## Maximum atomic spin moments of crystals that contain phosphorus

This brief covers 6 crystals that contain phosphorus. Their maximum atomic spin moments were calculated with r2SCAN+rVV10, run in the unnamed plane-wave code. All structures were relaxed with rVV10 before these calculations. Unlike the other columns, the mean atomic mass comes from the formula alone.

| crystal | structure | max. spin moment of an atom (μB) | mean atomic mass (u) |
|---|---|---|---|
| NiPS4 | C2/m | 0.89 | 36.32 |
| NiPS3 | C2/m | 1.41 | 37.17 |
| Mn2SbPSe6 | R3 | 4.05 | 73.64 |
| TiVP2Te6 | C2 | 2.19 | 92.64 |
| MnFeP2Te6 | R3 | 3.76 | 93.83 |
| DySnPBr | R3m | 4.35 | 98.02 |

The largest maximum atomic spin moment belongs to DySnPBr and the smallest maximum atomic spin moment to NiPS4. As a tendency, a higher mean atomic mass goes with a larger maximum atomic spin moment. Compare TiVP2Te6 with Mn2SbPSe6: the mean atomic mass is 92.64 u against 73.64 u, so higher for TiVP2Te6, while the maximum atomic spin moment of TiVP2Te6 is smaller, 2.19 μB against 4.05 μB. TiVP2Te6 (92.64 u) and MnFeP2Te6 (93.83 u) differ little in mean atomic mass. Their maximum atomic spin moment, however, is 2.19 μB and 3.76 μB respectively.